### Calculated maximum atomic spin moment and electron affinity of films that contain manganese

Below are the maximum atomic spin moment and electron affinity of 15 films that contain manganese. All values come from calculations with PBE in VASP.

| crystal | crystal structure | film | max. spin moment of an atom (μB) | electron affinity (eV) |
|---|---|---|---|---|
| CaMnO3(100) | Pnma | 10.7 Å | 2.70 | 5.1 |
| VMnO4(001) | P2_1/c | 4.9 Å | 3.51 | 5.5 |
| NbMnO4(100) | I-4m2 | 3.9 Å | 3.58 | 5.5 |
| NaMnF4(001) | P2_1/c | 8.4 Å | 3.70 | 5.1 |
| LiMnS2(11-20) | R-3m | 7.0 Å | 3.98 | 4.7 |
| MnCdPI(11-20) | P3m1 | 3.9 Å | 4.22 | 4.1 |
| MnCdS2(100) | Pmn2_1 | 6.1 Å | 4.29 | 4.3 |
| MnCdTe2(11-20) | R3m | 6.9 Å | 4.30 | 4.4 |
| Mn2HgS3(100) | Imm2 | 8.1 Å | 4.31 | 4.6 |
| MnMoO4(001) | P2/c | 9.9 Å | 4.32 | 4.8 |
| MnCdSe2(11-20) | R3m | 8.6 Å | 4.32 | 4.4 |
| V2Mn2O7(110) | C2/m | 15.3 Å | 4.34 | 4.9 |
| MnZnTeO(11-20) | P3m1 | 5.9 Å | 4.40 | 4.1 |
| RbMnBr3(10-10) | P6_3/mmc | 13.2 Å | 4.41 | 3.5 |
| Na2MnCl4(010) | Pbam | 12.0 Å | 4.46 | 3.6 |

Crystals with a larger electron affinity tend to have a smaller maximum atomic spin moment, though not without exception. The trend does not hold for V2Mn2O7(110) and MnCdPI(11-20). Although V2Mn2O7(110) has the larger electron affinity, 4.9 eV compared with 4.1 eV, its maximum atomic spin moment of 4.34 μB is larger than that of MnCdPI(11-20), 4.22 μB. The 6 crystals that contain oxygen have a mean electron affinity of 5.0 eV. For the others, the mean is 4.3 eV.